# Calculated density, mean nearest-neighbour distance and formation energy of crystals that contain iodine

Below are 8 crystals that contain iodine with their density, mean nearest-neighbour distance and formation energy. The values come from LDA calculations in SIESTA 5.4.2.

| crystal | structure | density (g/cm³) | mean nearest-neighbour distance (Å) | formation energy (eV/atom) |
|---|---|---|---|---|
| Ca4SiI4 | P-43m | 3.23 | 3.00 | -1.1867 |
| LiInI4 | P-3m1 | 5.63 | 2.95 | -1.0574 |
| CdHg3I8 | Pmm2 | 6.30 | 2.80 | -0.7301 |
| BiSbS2I2 | Pmn2_1 | 6.41 | 2.79 | -0.6942 |
| TiZnI6 | R-3 | 5.80 | 2.73 | -1.0285 |
| NaZnHI2 | Pmmm | 4.93 | 2.54 | -0.7872 |
| Be2BiI | P3m1 | 5.87 | 2.44 | 0.3244 |
| Be2SbI | P3m1 | 4.69 | 2.39 | 0.1199 |

- At 0.3244 eV/atom, the formation energy of Be2BiI is the highest in the table. That of Ca4SiI4, -1.1867 eV/atom, is the lowest.
- On the whole, the mean nearest-neighbour distance is smaller where the formation energy is higher.
- CdHg3I8 and TiZnI6 go against this: CdHg3I8 has the higher formation energy (-0.7301 eV/atom against -1.0285 eV/atom), yet its mean nearest-neighbour distance is larger (2.80 Å against 2.73 Å).

Densities from LDA are usually a little high, because the volumes it gives are slightly smaller than measured.